Collected here are 9 crystals that contain silicon together with their electron–phonon coupling constant and density, as calculated in the unnamed code with r2SCAN. The column with the mean atomic mass comes from the formula of each crystal, not from the calculations.

| crystal | mean atomic mass (u) | electron–phonon coupling λ | density (g/cm³) |
|---|---|---|---|
| TaNbSi2C4 (P3m1) | 47 | 0.813 | 6.386 |
| V3MoSi2 (Fmm2) | 51 | 0.822 | 6.270 |
| TiNbWSi6 (P2) | 55 | 0.419 | 6.535 |
| Nb4AlSiN2 (P-6m2) | 57 | 0.757 | 6.896 |
| Zr2TiSi2 (P4/mbm) | 57 | 0.376 | 5.379 |
| Nb2CuSi2 (Immm) | 61 | 0.375 | 6.996 |
| Nb2PtSi2 (Immm) | 87 | 0.304 | 9.497 |
| SiTe2 (CdI2 type) | 94 | 0.985 | 5.313 |
| Ir3Si2 (P-3m1) | 127 | 0.170 | 14.904 |

Crystals with a larger electron–phonon coupling constant tend to have a lower density. Not every pair fits, however. Compared with Zr2TiSi2, TaNbSi2C4 has the larger electron–phonon coupling constant, 0.813 against 0.376, and still its density of 6.386 g/cm³ is higher than the 5.379 g/cm³ of Zr2TiSi2. The largest electron–phonon coupling constant belongs to SiTe2 (0.985) and the smallest to Ir3Si2 (0.170).